The table lists the density, formation energy, volume per atom and degree of spin polarisation near the Fermi level of 8 crystals that contain niobium. All values were calculated with LDA in SIESTA.

| crystal | structure | density (g/cm³) | formation energy (eV/atom) | volume per atom (Å³) | degree of spin polarisation (%) |
|---|---|---|---|---|---|
| NbVO4 | Cmmm | 5.47 | -3.03 | 10.516 | 75.4 |
| NbCrO4 | Cmmm | 5.58 | -2.74 | 10.364 | 69.7 |
| NbFePb2O6 | P4/mmm | 9.11 | -2.10 | 12.017 | 55.8 |
| NbFeSn2O6 | P4/mmm | 6.79 | -2.02 | 11.796 | 63.5 |
| NbVTeS3 | P3m1 | 5.34 | -1.01 | 19.065 | 1.4 |
| NbCrS4 | Cmmm | 4.25 | -0.94 | 17.788 | 16.1 |
| NbVSe4 | P-6m2 | 6.34 | -0.80 | 20.078 | 16.2 |
| NbCrSe4 | Cmmm | 5.98 | -0.47 | 21.308 | 25.5 |

Where the volume per atom is larger, the degree of spin polarisation near the Fermi level is mostly lower. NbCrSe4 has a larger volume per atom than NbVTeS3, at 21.308 Å³ against 19.065 Å³. Yet its degree of spin polarisation near the Fermi level is higher, at 25.5 % against 1.4 %. Of all entries, NbVO4 shows the highest degree of spin polarisation near the Fermi level (75.4 %). The lowest degree of spin polarisation near the Fermi level belongs to NbVTeS3 (1.4 %).